# Calculated minimum direct gap, refractive index and volume per atom for crystals of space group P4_2/mnm

The table below gives the minimum direct gap, refractive index and volume per atom of 9 crystals of space group P4_2/mnm, calculated with r2SCAN in the unnamed plane-wave code.

```
crystal  minimum direct gap (eV)  long-wavelength refractive index  volume per atom (Å³)
MgTe                         3.1                              2.18                35.234
MgSe                         3.3                              2.02                27.404
ZnSe                         2.0                              2.46                23.903
CdF2                         3.6                              1.56                15.259
ZrO2                         4.1                              2.16                12.863
ZnF2                         4.3                              1.55                11.529
MgF2                         8.1                              1.40                10.847
TiO2                         2.2                              2.65                10.401
BeO                          8.1                              1.70                 7.110
```

- The highest refractive index in the table belongs to TiO2 (2.65). The lowest refractive index belongs to MgF2 (1.40).
- The refractive index and the minimum direct gap broadly move in opposite directions: entries whose refractive index is higher mostly have a minimum direct gap that is smaller.
- An exception is BeO compared with ZnF2: although the refractive index of BeO is higher (1.70 against 1.55), its minimum direct gap is larger (8.1 eV against 4.3 eV).
- A mean refractive index of 1.50 is found for the 3 crystals that contain fluorine, and one of 2.19 for those that do not.